**Volume per atom and density computed for crystals of space group P-6m2**

The table lists volume per atom and density for 12 crystals of space group P-6m2, calculated with PW91 in Quantum ESPRESSO. Mean atomic masses follow from the formulas, not from the calculations.

| crystal | volume per atom (Å³) | mean atomic mass (u) | density (g/cm³) |
|---|---|---|---|
| BaLiBi | 33.9 | 118 | 5.77 |
| Na6BiSb | 31.0 | 59 | 3.14 |
| Na6BiAs | 28.9 | 53 | 3.03 |
| BaLiP | 25.4 | 58 | 3.82 |
| RuOs | 14.1 | 146 | 17.18 |
| TaInS2 | 21.5 | 90 | 6.94 |
| CsSr2AsCl2 | 35.0 | 76 | 3.59 |
| Zr2WMoN4 | 12.9 | 65 | 8.32 |
| ZrTaC2 | 12.0 | 74 | 10.22 |
| ZrWN2 | 12.9 | 76 | 9.74 |
| ScTaS2 | 20.1 | 73 | 6.00 |
| ZrMoC2 | 11.5 | 53 | 7.63 |

The volume per atom ranges from 11.5 Å³ for ZrMoC2 to 35.0 Å³ for CsSr2AsCl2. A higher density tends to go with a smaller volume per atom, with some exceptions. Compared with ZrMoC2, RuOs has the higher density (17.18 g/cm³ against 7.63 g/cm³), yet its volume per atom of 14.1 Å³ is larger than the 11.5 Å³ of ZrMoC2. The mean atomic mass of RuOs is 146 u, against 53 u for ZrMoC2. This is why RuOs is denser than ZrMoC2 despite its larger volume per atom. BaLiBi and Na6BiAs also depart from the tendency: the density of BaLiBi is higher (5.77 g/cm³ against 3.03 g/cm³), but its volume per atom is larger (33.9 Å³ against 28.9 Å³). Despite a larger volume per atom, BaLiBi is denser than Na6BiAs. Its atoms weigh 118 u on average, those of Na6BiAs 53 u, and this explains the difference. The 4 crystals that contain zirconium have a mean volume per atom of 12.3 Å³, the others one of 26.2 Å³.